**Crystals of space group P2_1/c: calculated minimum optical phonon frequency, shear modulus and volume per atom**

For 15 crystals of space group P2_1/c, we calculated the minimum optical phonon frequency, shear modulus and volume per atom with PET-MAD-S 1.6, using UPET, and collect the results in the following table.

```
crystal    min. optical phonon at Γ (cm⁻¹)  shear modulus (GPa)  volume per atom (Å³)
ZnSiN2                                 117                 92.3                  10.8
BeAgN                                   46                 37.6                  11.6
WMoC                                    96                115.0                  12.4
Na3LuF6                                −56                 21.8                  13.5
CaBeS4                                −252                 25.6                  18.7
RuAs4                                  108                 73.2                  18.9
AuP2                                    44                 36.5                  19.1
IrSnSe                                  78                 66.7                  20.3
LiScN2Cl2                             −115                 13.9                  20.4
BaBeS4                                −286                 21.7                  22.0
LiScBr2N2                             −102                 14.7                  23.6
PdPtTe4                                 42                 11.9                  25.0
RuSb4                                   71                 46.0                  25.3
AgIrTe4                                 27                 25.3                  25.9
LiScI2N2                              −114                 14.2                  28.4
```

In most cases, a higher shear modulus goes together with a higher minimum optical phonon frequency. The trend does not hold for CaBeS4 and PdPtTe4. Although CaBeS4 has the higher shear modulus of the two (25.6 GPa against 11.9 GPa), its minimum optical phonon frequency is lower than that of PdPtTe4 (−252 cm⁻¹ against 42 cm⁻¹).

Of all entries, WMoC shows the highest shear modulus, at 115.0 GPa, while PdPtTe4 shows the lowest shear modulus, at 11.9 GPa. The 3 crystals that contain lithium have a mean shear modulus of 14.3 GPa, compared with 47.8 GPa for the remaining crystals. The shear modulus hardly distinguishes Na3LuF6 (21.8 GPa) from BaBeS4 (21.7 GPa), but the minimum optical phonon frequency does: −56 cm⁻¹ against −286 cm⁻¹. Readers new to phonon tables should keep in mind that a negative entry does not describe a real vibration. It stands for an imaginary frequency, and its presence shows that the structure is not stable in the form given.